Below are density, formation energy and volume per atom for 11 crystals that contain zinc. The values come from MACE-MPA-0 calculations run in MACE. Mean atomic mass is a property of the formula, not a result of these runs.

| crystal | density (g/cm³) | formation energy (eV/atom) | volume per atom (Å³) | mean atomic mass (u) |
|---|---|---|---|---|
| Zn3AlPt3Sn (Amm2) | 12.177 | −0.424 | 15.8 | 116 |
| Zn2GaNiSb2 (P-4m2) | 6.872 | −0.053 | 20.2 | 84 |
| Zn2SeS (R-3m) | 5.601 | −0.455 | 17.9 | 60 |
| MgZn9Sn2O12 (P31m) | 5.408 | −1.534 | 13.3 | 43 |
| ZnSiSe3 (R3c) | 5.144 | −0.240 | 21.3 | 66 |
| MgZnO2 (P-1) | 5.095 | −2.139 | 9.9 | 30 |
| ZnIn2S4 (spinel) | 4.562 | −0.627 | 22.0 | 60 |
| MgZn2O3 (C2) | 4.562 | −1.967 | 12.3 | 34 |
| ZnAl2O4 (R3m) | 4.316 | −2.632 | 10.1 | 26 |
| Ca2Zn2SO3 (Pmm2) | 4.212 | −1.862 | 14.3 | 36 |
| ZnSiP2 (P4/mmm) | 4.181 | 0.427 | 15.4 | 39 |

As a rule, where the formation energy is higher, the mean atomic mass is higher too. The tendency does not always hold. For ZnSiP2, the formation energy is higher than for Zn3AlPt3Sn (0.427 eV/atom against −0.424 eV/atom), and still its mean atomic mass is lower (39 u against 116 u). The formation energy ranges from −2.632 eV/atom for ZnAl2O4 to 0.427 eV/atom for ZnSiP2. Split the table into the 5 crystals that contain oxygen and the rest. The mean formation energy is −2.027 eV/atom in the first group and −0.229 eV/atom in the second.

These results say nothing about whether each crystal can be made. A few exist only on paper.